Effective electron mass, band gap and effective hole mass of crystals that contain selenium

For 10 crystals that contain selenium, we calculated the effective electron mass, band gap and effective hole mass with vdW-DF-C09 as implemented in SIESTA 5.4.2. The crystal structures had been relaxed beforehand with a different method, PBE+D3(BJ).

```
crystal	structure	electron mass (mₑ)	band gap (eV)	hole mass (mₑ)
Mo2TeSe3	P3m1	0.54	0.593	1.12
Mo4Se7S	P3m1	0.58	0.597	1.02
W4Se7S	P3m1	0.49	0.743	0.90
WMoSe3S	P3m1	0.61	0.477	0.86
GeSn3Se4S4	P3m1	0.48	0.451	0.71
Sn4Se5S3	P3m1	0.30	0.597	0.70
Zr2SeS3	P3m1	0.62	0.463	0.30
Ga8TeSe7	P3m1	0.09	0.525	0.27
In2SeS	P3m1	0.09	0.458	0.15
Ga2TeSe	P-6m2	0.08	0.345	0.13
```

There is a tendency for the effective electron mass to be larger where the effective hole mass is larger. W4Se7S and Zr2SeS3 run against this tendency. W4Se7S has the larger effective hole mass of the two (0.90 mₑ against 0.30 mₑ), yet its effective electron mass is smaller (0.49 mₑ against 0.62 mₑ). The 3 crystals that contain molybdenum have a mean effective electron mass of 0.58 mₑ, compared with 0.31 mₑ for the others. The largest effective electron mass in the table belongs to Zr2SeS3, at 0.62 mₑ, and the smallest effective electron mass to Ga2TeSe, at 0.08 mₑ.